This table collects calculated mean nearest-neighbour distance and surface energy for 18 films that contain silicon, obtained with PET-MAD-S 1.6 as implemented in UPET 0.3.1.

```
crystal           crystal structure    film  mean nearest-neighbour distance (Å)  surface energy (J/m²)
WSi2(0001)                   P6_222   6.6 Å                                 2.55                    2.0
Ta3Si5Ge(001)                    C2   6.6 Å                                 2.58                    2.3
TiSi(001)                      Pnma  10.0 Å                                 2.45                    2.5
Si3Ge2C(11-20)                 P3m1   9.1 Å                                 2.13                    0.7
SiC2(11-20)                    P3m1   5.9 Å                                 1.61                    1.6
ZrTiSi2Ge2(100)                  C2   4.4 Å                                 2.54                    1.2
SrCdSi3(100)                   I4mm   7.0 Å                                 2.66                    0.5
CaSi2(11-20)              CdI2 type   9.7 Å                                 2.61                    0.8
ZrSiS(100)                   P4/nmm   8.8 Å                                 2.56                    1.8
SnSiO4(010)                  P2_1/c   6.8 Å                                 1.76                    1.2
ZnSiSbAs(11-20)                 R3m   8.2 Å                                 2.39                    0.7
Si4Ge3C(010)                     Cm   7.3 Å                                 2.12                    1.1
WMoSi3Ge(110)                  P4mm   9.1 Å                                 2.54                    2.0
HfTiSi2(010)                 P2_1/m   7.4 Å                                 2.49                    2.0
Si2GeC(100)                   P-4m2   8.7 Å                                 2.04                    1.1
TiTaSi2Ge2(110)                F222   8.4 Å                                 2.52                    2.3
Si2GeSnC2(11-20)               P3m1   5.2 Å                                 1.95                    1.1
TiSiGe(001)                    P2/c   6.3 Å                                 2.47                    1.6
```

Sorting the entries by surface energy gives no recognizable pattern in the mean nearest-neighbour distance. For mean nearest-neighbour distance, the extremes are SrCdSi3(100) with 2.66 Å and SiC2(11-20) with 1.61 Å.